## Point defects in crystals that contain oxygen: maximum gap near the Fermi level and maximum atomic spin moment

VASP 6.6.1 calculations at the EV93 level were carried out for 9 point defects in crystals that contain oxygen, and the resulting maximum gap near the Fermi level and maximum atomic spin moment are tabulated below. All crystal structures had first been relaxed with r2SCAN before the values were calculated.

```
crystal   crystal structure                             defect  max. gap near the Fermi level (eV)  max. spin moment of an atom (μB)
TiZnO3                  R-3         Ag-doped, cell of 40 atoms                                 2.3                               0.4
YGaO3                P6_3cm         Cd-doped, cell of 30 atoms                                 3.2                               0.2
TaInO4                 P2/c                            3.12% H                                 3.4                               0.3
MgMnTeO6               P312  Mn interstitial, cell of 28 atoms                                 0.4                               2.7
ZnWO4                  P2/c         Ag-doped, cell of 24 atoms                                 2.0                               0.4
BaWO4                I4_1/a         Cs-doped, cell of 24 atoms                                 4.9                               0.1
ZnO                wurtzite         Au-doped, cell of 36 atoms                                 0.8                               0.3
BaAl2O4              P6_322          P-doped, cell of 42 atoms                                 3.6                               0.3
Ta2O5                  Pmmn                             25% Al                                 1.7                               0.9
```

Of all entries, the maximum atomic spin moment is largest for the Mn interstitial in MgMnTeO6 (2.7 μB) and smallest for Cs-doped BaWO4 (0.1 μB). Where the maximum gap near the Fermi level is larger, the maximum atomic spin moment is, as a rule, smaller. This tendency is not followed by Ag-doped TiZnO3 and Au-doped ZnO. Although Ag-doped TiZnO3 has the larger maximum gap near the Fermi level (2.3 eV against 0.8 eV), its maximum atomic spin moment is larger (0.4 μB against 0.3 μB).